Crystals of the WC type: computed lattice parameter c, volume per atom and maximum zone-centre phonon frequency without LO shift

Below you will find lattice parameter c, volume per atom and maximum zone-centre phonon frequency without LO shift of 9 crystals of the WC type. The numbers come from SevenNet-l3i5 calculations run in SevenNet. Keep in mind that the mean atomic mass is taken from the formula rather than calculated.

| crystal | mean atomic mass (u) | c (Å) | volume per atom (Å³) | max. phonon at Γ, no LO shift (cm⁻¹) |
|---|---|---|---|---|
| ZrHf | 135 | 5.1173 | 23.0 | 101.94 |
| AgMo | 102 | 4.9576 | 16.6 | 192.50 |
| WN | 99 | 2.9088 | 10.4 | 259.60 |
| CoRh | 81 | 4.1277 | 12.6 | 314.58 |
| AlRu | 64 | 3.9163 | 14.3 | 369.15 |
| MoP | 63 | 3.1946 | 14.6 | 370.36 |
| FeCo | 57 | 4.1316 | 11.0 | 279.15 |
| MoC | 54 | 2.8319 | 10.5 | 505.50 |
| NbC | 52 | 2.9099 | 11.7 | 459.45 |

Of all the crystals listed, MoC has the highest maximum zone-centre phonon frequency without LO shift (505.50 cm⁻¹) and ZrHf the lowest (101.94 cm⁻¹). Sorting by mean atomic mass mostly sorts by maximum zone-centre phonon frequency without LO shift in reverse: crystals with a higher mean atomic mass generally show a lower maximum zone-centre phonon frequency without LO shift. AlRu goes against this: its mean atomic mass is higher than that of FeCo (64 u against 57 u), yet its maximum zone-centre phonon frequency without LO shift is higher (369.15 cm⁻¹ against 279.15 cm⁻¹).